We start from a table of 7 crystals of space group P2/m. The columns give the density of states near the Fermi level and Fermi velocity, which were obtained from LAK calculations run in VASP. The structures used here were relaxed beforehand with PBEsol. The mean atomic mass listed here follows from the formula and does not depend on the calculations.

```
crystal  DOS within 0.2 eV of the Fermi level (states/eV per atom)  mean atomic mass (u)  mean Fermi velocity (×10⁵ m/s)
CoNi2Cu                                                        0.7                    60                           3.847
NiRu2Mo                                                        1.0                    89                           3.098
Cu2AgPt                                                        0.3                   108                           8.226
FeNi2Pt                                                        0.6                    92                           4.030
CoNiRu2                                                        0.8                    80                           4.042
CoNi2Pt                                                        0.5                    93                           4.321
TaNbW2                                                         0.7                   160                           5.515
```

Of all the crystals listed, Cu2AgPt has the highest Fermi velocity, 8.226 ×10⁵ m/s, while NiRu2Mo has the lowest, 3.098 ×10⁵ m/s. As a rule, Fermi velocity and mean atomic mass move together in this table. A higher Fermi velocity tends to come with a higher mean atomic mass, though not in every case. A departure from this is found for CoNi2Cu and NiRu2Mo. Although the Fermi velocity of CoNi2Cu is higher (3.847 ×10⁵ m/s versus 3.098 ×10⁵ m/s), its mean atomic mass is lower (60 u versus 89 u).